Listed below are the maximum shift of a host atom and outward shift of the neighbours of 10 point defects in crystals that contain phosphorus. None of the values is taken from experiment: each was calculated with PBEsol, with the unnamed code used for the runs.

| crystal | crystal structure | defect | max. shift of a host atom (Å) | mean outward shift of neighbours (Å) |
|---|---|---|---|---|
| In6PN5 | P3m1 | N vacancy (site 3 of 5), cell of 35 atoms | 0.69 | −0.13 |
| GaIn3Sb3P | Pmm2 | Ga-on-Sb antisite (site 2 of 3), cell of 32 atoms | 0.19 | −0.17 |
| Ca3Zn2Cu2P4 | P-3m1 | Zn-on-P antisite (4-fold site), cell of 44 atoms | 0.18 | −0.02 |
| Al2InAsP2 | P3m1 | In-on-As antisite, cell of 54 atoms | 0.16 | 0.14 |
| In4PN3 | P-43m | P vacancy, cell of 31 atoms | 0.23 | −0.23 |
| Al2GaIn2P5 | R3m | In-on-Al antisite (site 1 of 2), cell of 30 atoms | 0.15 | 0.14 |
| In6As5P | Cm | In vacancy (site 3 of 6), cell of 35 atoms | 0.44 | −0.42 |
| Al5In3P8 | Cm | Al-on-P antisite (site 7 of 8), cell of 32 atoms | 0.19 | 0.15 |
| Hf3P2 | Pnma | Hf vacancy (site 1 of 3), cell of 39 atoms | 0.11 | 0.00 |
| NaMnP | P4/nmm | Mn-on-Na antisite, cell of 24 atoms | 0.22 | −0.06 |

A tendency can be seen in the table: where the outward shift of the neighbours is larger, the maximum shift of a host atom is usually smaller. An exception to this is found in the Al-on-P antisite in Al5In3P8 and the Hf vacancy in Hf3P2. The outward shift of the neighbours of the Al-on-P antisite in Al5In3P8 is larger (0.15 Å against 0.00 Å), yet its maximum shift of a host atom is larger, at 0.19 Å compared with 0.11 Å. At one end of the range lies the N vacancy in In6PN5, whose maximum shift of a host atom of 0.69 Å is the largest in the table. At the other end lies the Hf vacancy in Hf3P2, with 0.11 Å.